The following table reports calculated transverse speed of sound, volume per atom and density for 13 crystals that contain hafnium, obtained with PET-OMat-S+D3(BJ) in UPET 0.3.1. The column for the mean atomic mass contains values derived from the chemical formulae, not from the calculations.

| crystal | structure | transverse speed of sound (km/s) | volume per atom (Å³) | density (g/cm³) | mean atomic mass (u) |
|---|---|---|---|---|---|
| Hf2InPt2Sb | I-42d | 2.288 | 20.979 | 12.98 | 164 |
| HfPtGe | half-Heusler | 2.150 | 19.114 | 12.92 | 149 |
| HfPtSi | half-Heusler | 2.447 | 18.357 | 12.11 | 134 |
| Cs4ZrHfIBr11 | Cm | 1.100 | 36.629 | 4.55 | 100 |
| Hf3Si3As8 | C2 | 2.105 | 21.676 | 6.67 | 87 |
| Hf5GeN8 | R-3m | 2.724 | 12.668 | 10.08 | 77 |
| Hf5GeN8 | Pm | 2.335 | 15.181 | 8.42 | 77 |
| Hf2GeN4 | Imma | 3.188 | 12.247 | 9.41 | 69 |
| ZrHfSi2S2 | Imma | 3.937 | 16.351 | 6.60 | 65 |
| Hf3Si3P8 | C2 | 2.616 | 19.261 | 5.34 | 62 |
| BaHfFe2O6 | R3 | 2.972 | 12.603 | 6.90 | 52 |
| Hf3Si3N8 | Imm2 | 2.493 | 11.285 | 7.69 | 52 |
| Hf3Si6Ge3N16 | P1 | 3.673 | 12.304 | 5.52 | 41 |

The transverse speed of sound and the mean atomic mass are inversely correlated: where the transverse speed of sound is higher, the mean atomic mass is usually lower. Comparing Hf2GeN4 and Hf3Si3N8 shows a deviation from this behaviour, since Hf2GeN4 combines a higher transverse speed of sound (3.188 km/s against 2.493 km/s) with a mean atomic mass that is higher (69 u against 52 u). The transverse speed of sound of HfPtSi (2.447 km/s) is close to that of Hf3Si3N8 (2.493 km/s), while the mean atomic mass of HfPtSi (134 u) departs clearly from that of Hf3Si3N8 (52 u).

Not every crystal treated here is necessarily one that can be made, since calculations of this kind do not show this, and some exist only on paper.